Table of Fermi velocity, elastic constant C12, mean nearest-neighbour distance and density of states near the Fermi level for crystals of space group P4/mmm

Below you will find 7 crystals of space group P4/mmm, each with its Fermi velocity, elastic constant C12, mean nearest-neighbour distance and density of states near the Fermi level as calculated in CP2K with PBE.

<table>
<tr><th>crystal</th><th>mean Fermi velocity (×10⁵ m/s)</th><th>C12 (GPa)</th><th>mean nearest-neighbour distance (Å)</th><th>DOS within 0.2 eV of the Fermi level (states/eV per atom)</th></tr>
<tr><td>TiTaC2</td><td>6.9</td><td>184</td><td>2.199</td><td>0.30</td></tr>
<tr><td>PdRu</td><td>3.9</td><td>156</td><td>2.713</td><td>1.56</td></tr>
<tr><td>HfTaC2</td><td>8.1</td><td>179</td><td>2.259</td><td>0.26</td></tr>
<tr><td>CdPtS2</td><td>8.7</td><td>107</td><td>2.628</td><td>0.32</td></tr>
<tr><td>MnPd</td><td>6.8</td><td>88</td><td>2.720</td><td>0.40</td></tr>
<tr><td>ZrTaC2</td><td>7.5</td><td>177</td><td>2.281</td><td>0.28</td></tr>
<tr><td>NiW</td><td>4.1</td><td>124</td><td>2.661</td><td>0.92</td></tr>
</table>

There is a tendency for a larger mean nearest-neighbour distance to go with a lower elastic constant C12. It is a tendency, not a strict rule. Compare PdRu with CdPtS2: the mean nearest-neighbour distance is 2.713 Å for PdRu and 2.628 Å for CdPtS2, so PdRu has the larger mean nearest-neighbour distance. Even so, its elastic constant C12 of 156 GPa is higher than the 107 GPa of CdPtS2. Of the crystals in the table, TiTaC2 has the highest elastic constant C12 (184 GPa) and MnPd the lowest elastic constant C12 (88 GPa).